For 7 crystals of space group Pm that contain selenium, we calculated the volume per atom, band gap and density with r2SCAN, using VASP 6.6.1, and collect the results here.

\begin{tabular}{lrrr}
\hline
crystal & volume per atom (Å³) & band gap (eV) & density (g/cm³) \\
\hline
KNaH2Se2 & 22.8 & 3.0 & 2.7 \\
Mg3Zn3TeSe3S2 & 24.2 & 1.7 & 4.0 \\
MgZnCd2Se4 & 26.6 & 1.5 & 4.9 \\
Zn3HgTe2Se2 & 27.0 & 0.6 & 6.2 \\
Zn2Pb2Se3S & 26.6 & 1.2 & 6.4 \\
Sn2Pb2TeSeS2 & 28.6 & 0.3 & 6.7 \\
Hg4SeS3 & 27.0 & 0.0 & 7.5 \\
\hline
\end{tabular}

On the whole, entries whose band gap is larger show a smaller volume per atom. Despite a band gap of 0.3 eV, larger than the 0.0 eV of Hg4SeS3, Sn2Pb2TeSeS2 has a volume per atom of 28.6 Å³, which is larger than the 27.0 Å³ of Hg4SeS3. The largest volume per atom in the table belongs to Sn2Pb2TeSeS2 (28.6 Å³), the smallest to KNaH2Se2 (22.8 Å³).